Calculated density, mean nearest-neighbour distance and minimum direct gap of crystals of space group I4/mmm

The density, mean nearest-neighbour distance and minimum direct gap given here for 9 crystals of space group I4/mmm were obtained by calculation, with PBE+D3(BJ) as the method and CP2K as the code. No calculation is needed for the mean atomic mass, since it follows from the formula alone.

| crystal | mean atomic mass (u) | density (g/cm³) | mean nearest-neighbour distance (Å) | minimum direct gap (eV) |
|---|---|---|---|---|
| K3BrCl2 | 45 | 2.3 | 3.149 | 4.74 |
| Ca4Sb2O | 60 | 4.0 | 2.661 | 1.11 |
| Ca4PI5 | 83 | 3.5 | 2.972 | 2.25 |
| Ca4Bi2O | 85 | 5.4 | 2.699 | 1.04 |
| Ca4SbI5 | 92 | 3.7 | 3.093 | 1.93 |
| Ba8As4H2O | 94 | 5.0 | 2.842 | 0.76 |
| Bi2SO2 | 96 | 8.9 | 2.506 | 1.51 |
| Ca4BiI5 | 100 | 4.0 | 3.125 | 1.82 |
| Ba8Bi4H2O | 130 | 6.1 | 2.975 | 0.54 |

- Among all entries, K3BrCl2 shows the largest minimum direct gap and Ba8Bi4H2O the smallest minimum direct gap, with values of 4.74 eV and 0.54 eV respectively.
- Across the table, crystals with a higher density mostly have a smaller minimum direct gap, although the link is not strict.
- The tendency does not hold for Bi2SO2 and Ba8As4H2O. Here the crystal with the higher density is Bi2SO2 (8.9 g/cm³ against 5.0 g/cm³), but the minimum direct gap of Bi2SO2 (1.51 eV) is larger than that of Ba8As4H2O (0.76 eV).
- If the crystals that contain oxygen are taken separately, their 5 values of minimum direct gap average 0.99 eV, whereas the others average 2.69 eV.